### Crystals that contain iron: calculated maximum atomic spin moments

Below are 8 crystals that contain iron with their maximum atomic spin moments, as calculated using VASP 6.6.1 with MS2. Relaxation of the crystal structures had been carried out with PBEsol beforehand. Mean atomic mass in the table comes from the chemical formula, not from the calculations.

```
crystal              max. spin moment of an atom (μB)  mean atomic mass (u)
CaFe2O4 (I4_1/amd)                              1.039                 30.82
La2VFeS6 (Fm-3m)                                1.346                 57.70
Al2FeCo3 (P-3m1)                                2.669                 47.77
Fe2CoNi (Pmma)                                  2.719                 57.33
AlFeCo2 (Cmmm)                                  2.792                 50.17
AlFe2Co3 (P-3m1)                                2.862                 52.58
Fe3CoPt2 (P3m1)                                 2.914                102.77
MnFe2Co2Ni7 (P-4m2)                             3.259                 57.95
```

Mean atomic mass and maximum atomic spin moment tend to rise together here, with some exceptions. One exception: La2VFeS6 has the higher mean atomic mass (57.70 u against 50.17 u for AlFeCo2), yet its maximum atomic spin moment (1.346 μB) is smaller than that of AlFeCo2 (2.792 μB).